All 10 films that contain oxygen in the table were run through VASP 6.6.1 with HSE03 to obtain their electron affinity, ionisation energy and band gap. Before these calculations, all crystal structures had been relaxed with PBEsol.

```
crystal      crystal structure    film  electron affinity (eV)  ionisation energy (eV)  band gap (eV)
Cu2O(111)                Pn-3m   4.9 Å                   4.067                    5.87           1.80
MgZnO2(110)             P4/mmm   4.2 Å                   2.866                    5.40           2.54
GeSnO4(010)             P2_1/c   7.0 Å                   6.002                    9.05           3.05
GeO2(100)               rutile   4.4 Å                   5.648                    9.72           4.08
ZrTiO4(100)              I-4m2   7.8 Å                   3.321                    7.64           4.32
HfTiO4(100)              I-4m2   7.8 Å                   3.378                    7.72           4.34
MgO(001)             rock salt   6.3 Å                   1.565                    6.16           4.60
ZrHfO4(110)             I4_1/a   7.1 Å                   1.753                    6.69           4.93
HfO2(001)               rutile   6.4 Å                   2.037                    7.43           5.39
Na2SO4(010)               Fddd  12.2 Å                   1.733                    7.55           5.81
```

Of all entries, Na2SO4(010) comes out with the largest band gap (5.81 eV) and Cu2O(111) with the smallest band gap (1.80 eV). Crystals with a larger band gap tend to have a smaller electron affinity, though not in every case. An exception is GeSnO4(010) against Cu2O(111). Its band gap is larger (3.05 eV against 1.80 eV), yet its electron affinity is larger (6.002 eV against 4.067 eV). A further pair goes against the trend as well. Compared with MgZnO2(110), GeO2(100) has the larger band gap, 4.08 eV against 2.54 eV, but its electron affinity, at 5.648 eV, is larger than the 2.866 eV of MgZnO2(110). Among the 3 crystals that contain hafnium, the mean band gap comes to 4.89 eV, while the others have a mean of 3.74 eV.